We use UPET 0.3.1 to calculate, with PET-MAD-S 1.6, the volume per atom and density of 11 crystals that contain nickel. The table collects the results. Unlike the other columns, the mean atomic mass is not a calculated result but follows from the formula.

| crystal | mean atomic mass (u) | volume per atom (Å³) | density (g/cm³) |
|---|---|---|---|
| NiS (NiAs type) | 45.4 | 13.2 | 5.729 |
| KNi2Sb2P2 (Immm) | 66.0 | 22.3 | 4.908 |
| Zn2GaInNi4 (Pmmm) | 68.8 | 12.6 | 9.089 |
| ZrNi2 (cubic Laves) | 69.5 | 13.8 | 8.346 |
| LaNi2Si (R-3m) | 71.1 | 17.2 | 6.848 |
| NiCuRu (Imm2) | 74.4 | 11.9 | 10.398 |
| NiRuGe2 (P2_1) | 76.3 | 13.4 | 9.457 |
| InNi2 (P6_3/mmc) | 77.4 | 13.6 | 9.454 |
| Hf3Ni2Si3 (Cmcm) | 92.1 | 15.0 | 10.194 |
| NiPt3Si4 (Pm) | 94.5 | 14.3 | 10.945 |
| NiPtGe2 (Pmn2_1) | 99.8 | 15.0 | 11.041 |

The volume per atom is largest for KNi2Sb2P2 and smallest for NiCuRu: 22.3 Å³ against 11.9 Å³. Across the table, the mean atomic mass and the volume per atom vary without a clear pattern between them.